Log entry, films with (110) faces: ionisation energy and minimum direct gap

Below are calculated ionisation energy and minimum direct gap for 18 films with (110) faces. The method throughout is WC, and the code is GPAW 26.7.0. Before these calculations, all structures had been relaxed with r2SCAN.

```
crystal,crystal structure,film,ionisation energy (eV),minimum direct gap (eV)
ScAsO4(110),I4_1/amd,9.5 Å,7.9,3.49
ZrSiO4(110),I4_1/amd,9.4 Å,7.8,4.33
TiO2(110),I4_1/amd,5.3 Å,7.2,2.83
BeS(110),zinc blende,20.7 Å,6.4,4.33
TiSnS4(110),Imma,7.5 Å,6.2,0.62
AgInTe2(110),I-42d,4.5 Å,5.5,1.66
LiSi2N3(110),Cmc2_1,9.2 Å,5.4,3.89
GaCuS2(110),I-42d,7.5 Å,5.4,1.46
Ga2InP3(110),Cmc2_1,11.6 Å,5.4,1.60
BeSiAs2(110),I-42d,7.5 Å,5.2,1.00
CsTlICl(110),P4mm,13.7 Å,5.0,3.04
GaAs(110),zinc blende,12.1 Å,4.9,1.01
ZnSnAs2(110),I-42d,10.3 Å,4.9,0.41
Si(110),Ia-3,"7.0 Å, H-capped",4.7,1.11
PbSe(110),rock salt,8.6 Å,4.5,1.12
Al4CO4(110),Cmc2_1,9.6 Å,4.2,0.25
TiRuTe(110),half-Heusler,10.7 Å,4.1,0.26
Mg2Si(110),antifluorite,11.2 Å,3.9,0.38
```

If you sort by minimum direct gap, you will see the ionisation energy climb along with it for most of the crystals, though not for every one. Take CsTlICl(110) (minimum direct gap 3.04 eV, ionisation energy 5.0 eV) and TiSnS4(110) (minimum direct gap 0.62 eV, ionisation energy 6.2 eV). The first has the larger minimum direct gap, but its ionisation energy is lower, which goes against the trend.